The following table gives the formation energy, density, lattice parameter c and mean nearest-neighbour distance for 7 crystals of space group I4/mcm that contain zinc. The values are results of r2SCAN calculations run in the unnamed code.

```
crystal  formation energy (eV/atom)  density (g/cm³)   c (Å)  mean nearest-neighbour distance (Å)
ZnPbSe2                      −0.601            7.557  6.7304                               2.6868
La2Zn                        −0.186            6.670  5.0495                               3.0821
ZnPbTe2                      −0.378            7.652  7.1117                               2.8809
Na2Zn                         0.039            2.359  4.9329                               2.9282
Zn2Ag                         0.160            7.841  5.4020                               2.6003
ZnPbS2                       −0.663            6.642  6.4983                               2.5683
Th2Zn                        −0.175           10.891  5.5091                               3.0488
```

The lattice parameter c and the formation energy show a broad tendency to run in opposite directions. Crystals with a larger lattice parameter c mostly have a lower formation energy. A counterexample is provided by ZnPbTe2 and ZnPbS2. The former has the larger lattice parameter c, 7.1117 Å as opposed to 6.4983 Å, but the higher formation energy, −0.378 eV/atom as opposed to −0.663 eV/atom. Along the series ZnPbS2 6.4983 Å, ZnPbSe2 6.7304 Å, ZnPbTe2 7.1117 Å, in which a single element is replaced by the next one down its group, the lattice parameter c rises at each step.